### Crystals of the CsCl type compared by density and lattice parameter a

For 7 crystals of the CsCl type, the density and lattice parameter a shown below come from calculations with SevenNet-l3i5, run in SevenNet.

```
crystal  density (g/cm³)   a (Å)
CsI                4.232  4.6714
RbI                3.915  4.4826
CsBr               4.164  4.3947
KI                 3.371  4.3403
TlI                7.064  4.2704
CsCl               3.727  4.2174
TiZn               6.031  3.1475
```

As for lattice parameter a and density, the table gives no sign that one tracks the other. TlI and CsCl have nearly the same lattice parameter a, 4.2704 Å and 4.2174 Å, but clearly different densities: 7.064 g/cm³ and 3.727 g/cm³. Consider KI 3.371 g/cm³, RbI 3.915 g/cm³, CsI 4.232 g/cm³. Each step replaces one element by the one below it in the periodic table, and each step raises the density.